### Outward shift of the neighbours, density of states near the Fermi level and defect formation energy of point defects in crystals that contain antimony

Shown below are 11 point defects in crystals that contain antimony with their outward shift of the neighbours, density of states near the Fermi level and defect formation energy. All values were calculated with r2SCAN using the unnamed plane-wave code.

```
crystal      crystal structure                                                defect  mean outward shift of neighbours (Å)  DOS within 0.4 eV of the Fermi level (states/eV per atom)  defect formation energy (eV)
Ga3InSb2As2               Pmm2  Sb vacancy (next to 2 Ga and 2 In), cell of 31 atoms                                  −0.3                                                      0.118                         2.088
AlIn5Sb4N2                  Pm            Sb vacancy (site 1 of 4), cell of 23 atoms                                  −0.2                                                      0.225                         1.773
Ga4In2Sb5As                 Pm            Ga vacancy (site 2 of 4), cell of 23 atoms                                  −0.2                                                      0.302                         2.577
Ga4In2Sb3P3               Pmm2     Ga-on-Sb antisite (site 2 of 2), cell of 24 atoms                                  −0.2                                                      0.161                         0.988
SnSb2Te2S2                R-3m                   Sn-on-Te antisite, cell of 28 atoms                                  −0.2                                                      0.354                        −0.982
ZnSnSbAs                   R3m                   As-on-Sn antisite, cell of 28 atoms                                  −0.1                                                      0.115                         0.810
Nb6BiSb                   Pm-3                   Nb-on-Bi antisite, cell of 32 atoms                                   0.0                                                      0.733                         0.248
Cu2Sb                   P4/nmm           Cu vacancy (12-fold site), cell of 23 atoms                                   0.0                                                      0.319                         0.412
Zr2Sb                   I4/mmm                          Sb vacancy, cell of 29 atoms                                   0.0                                                      0.722                         2.434
NiSb                 NiAs type                          Sb vacancy, cell of 47 atoms                                   0.1                                                      0.535                         2.092
Cu3SbSe4                 I-42m     Sb-on-Cu antisite (site 1 of 2), cell of 32 atoms                                   0.4                                                      0.369                         2.091
```

There is a tendency for a higher density of states near the Fermi level to go with a larger outward shift of the neighbours. One counterexample is the Nb-on-Bi antisite in Nb6BiSb, whose density of states near the Fermi level of 0.733 states/eV per atom is higher than that of the Sb-on-Cu antisite in Cu3SbSe4 (0.369 states/eV per atom), although its outward shift of the neighbours, 0.0 Å, is smaller than the 0.4 Å of the Sb-on-Cu antisite in Cu3SbSe4. The density of states near the Fermi level ranges from 0.115 states/eV per atom for the As-on-Sn antisite in ZnSnSbAs to 0.733 states/eV per atom for the Nb-on-Bi antisite in Nb6BiSb. On average, the density of states near the Fermi level is 0.178 states/eV per atom for the 3 crystals that contain arsenic and 0.427 states/eV per atom for the rest.

Defect energies here are for neutral defects, with atoms exchanged with the pure elements.